**Computed Drude plasma energy and density for a set of crystals of two elements**

We begin with a table of 12 crystals of two elements and their Drude plasma energy and density. The values come from calculations with PBE+D3(BJ), carried out in VASP 6.6.1. The mean atomic mass in the table is not a result of the calculations. It follows directly from the formula.

```
crystal  structure  Drude plasma energy (eV)  mean atomic mass (u)  density (g/cm³)
CaSi2         R-3m                      2.34                  32.1              2.5
ScCl          R-3m                      1.67                  40.2              2.9
NbO2           R3m                      3.24                  41.6              5.6
AlCu        P4/mmm                      7.98                  45.3              5.8
LaH2      fluorite                      3.94                  47.0              5.3
ZrF           R-3m                      1.51                  55.1              5.5
MoCl          R-3m                      3.12                  65.7              6.4
InP         P4/nmm                      2.90                  72.9              5.7
GaAg       WC type                      7.72                  88.8              8.8
InAs        P4/nmm                      3.06                  94.9              6.7
InSb        P4/nmm                      4.01                 118.3              7.1
AgAu        P4/mmm                      8.45                 152.4             14.9
```

If we compare the Drude plasma energy with the density, we see a general tendency for a higher Drude plasma energy to come with a higher density. The tendency is not without exceptions. Compare LaH2 with InP: the Drude plasma energy of LaH2, 3.94 eV, is higher than the 2.90 eV of InP, and yet the density of LaH2, 5.3 g/cm³, is lower than that of InP, 5.7 g/cm³. The Drude plasma energy ranges from 1.51 eV for ZrF to 8.45 eV for AgAu.